Each row of the table below is one of 11 sulfur vacancies. The columns give the outward shift of the neighbours, maximum shift of a host atom, defect formation energy and gap between filled and empty levels, which we calculated with r2SCAN+D3(BJ)-ATM in the unnamed code.

```
crystal,crystal structure,defect,mean outward shift of neighbours (Å),max. shift of a host atom (Å),defect formation energy (eV),gap between filled and empty levels (eV)
Sc4SeS5,–,"S vacancy (site 1 of 5), sheet, cell of 29 atoms",0.072,0.21,3.72,0.195
Ga8Se5S3,P3m1,"S vacancy (site 1 of 3), cell of 47 atoms",-0.235,0.23,3.70,0.680
Ga4In2SeS5,–,"S vacancy (site 1 of 5), sheet, cell of 35 atoms",-0.177,0.38,3.63,1.004
W3MoS8,P-6m2,"S vacancy (site 1 of 4), cell of 47 atoms",-0.046,0.05,3.52,0.526
Zn2Cd3Te3S2,R3m,"S vacancy (next to 3 Cd and 1 Zn), cell of 29 atoms",-0.239,0.72,3.47,0.748
Mo2SeS3,P3m1,"S vacancy (site 3 of 3), cell of 23 atoms",-0.021,0.04,3.47,0.160
WMo3S8,Pmm2,"S vacancy (site 1 of 4), cell of 23 atoms",-0.029,0.04,3.41,0.346
Mo2SBr2,Cmcm,"S vacancy (4-fold site), cell of 29 atoms",-0.044,0.16,3.39,1.333
ZnS,P6_3mc,"S vacancy (site 2 of 2), cell of 31 atoms",-0.176,0.64,2.25,1.914
Zr2Sn2SeS7,Cm,"S vacancy (site 3 of 5), cell of 23 atoms",0.092,0.56,1.77,0.571
Na6S5O,P31m,"S vacancy (site 2 of 3), cell of 35 atoms",-1.180,1.18,0.51,1.624
```

It was also useful to average by group. For the 4 crystals that contain molybdenum, the mean maximum shift of a host atom came to 0.07 Å, compared with 0.56 Å for the remaining crystals. When we sorted the crystals by maximum shift of a host atom, the gap between filled and empty levels mostly rose along with it: where the maximum shift of a host atom was larger, the gap between filled and empty levels was usually larger too. Not all crystals followed this. Compared with the S vacancy in Mo2SBr2, the S vacancy in Zr2Sn2SeS7 had a larger maximum shift of a host atom, 0.56 Å against 0.16 Å, and still a smaller gap between filled and empty levels, 0.571 eV against 1.333 eV. Each defect was neutral, and each defect energy was taken relative to the pure elements with which atoms were exchanged.